# C-axis lattice thermal conductivity at 300 K and mean nearest-neighbour distance of crystals that contain phosphorus: calculated values

Using UPET at the PET-MAD-S 1.6 level, the c-axis lattice thermal conductivity at 300 K and mean nearest-neighbour distance were worked out for 9 crystals that contain phosphorus, as the table shows.

| crystal | structure | c-axis lattice thermal conductivity at 300 K (W/(m K)) | mean nearest-neighbour distance (Å) |
|---|---|---|---|
| NaSrP | P-62m | 3.5 | 3.01 |
| Ga7Sb2As4P | R3m | 12.7 | 2.46 |
| Al5SbAsP3 | R3m | 11.1 | 2.41 |
| Al3Ga2As3P2 | R3m | 22.8 | 2.41 |
| Al2GaInP4 | P-4m2 | 18.8 | 2.40 |
| AlGa3As2P2 | R3m | 22.5 | 2.39 |
| Al4AsP3 | R3m | 35.0 | 2.38 |
| GaAlP2 | P-4m2 | 39.1 | 2.37 |
| B6P | R-3m | 127.4 | 1.76 |

At one end of the range was B6P, with a c-axis lattice thermal conductivity at 300 K of 127.4 W/(m K). At the other was NaSrP, with 3.5 W/(m K). Where the c-axis lattice thermal conductivity at 300 K was higher, the mean nearest-neighbour distance was usually smaller. A counterexample came from Al3Ga2As3P2 and Al2GaInP4: with 22.8 W/(m K) the c-axis lattice thermal conductivity at 300 K of Al3Ga2As3P2 was higher than the 18.8 W/(m K) of Al2GaInP4, but its mean nearest-neighbour distance of 2.41 Å was larger than 2.40 Å.